**Data for crystals of space group P3m1 that contain selenium: band gaps**

In the table below, 6 crystals of space group P3m1 that contain selenium are listed together with their band gaps, which were calculated with GLLB-SC using GPAW. Prior to these calculations, all structures were relaxed with HSE06. It should be noted that the mean atomic mass is taken from the formula rather than from the calculations.

| crystal | mean atomic mass (u) | band gap (eV) |
|---|---|---|
| ZnHgPbSe3 | 118 | 1.297 |
| ZnSnPbSe3 | 105 | 1.465 |
| ZnCdPbSe3 | 104 | 2.042 |
| MgSnPbSe3 | 98 | 0.606 |
| MgZnPbSe3 | 89 | 2.413 |
| ZnBePbSe3 | 86 | 1.209 |

The smallest band gap is obtained for MgSnPbSe3, with 0.606 eV, and the largest for MgZnPbSe3, with 2.413 eV. In this set of crystals, the mean atomic mass shows no clear dependence on the band gap.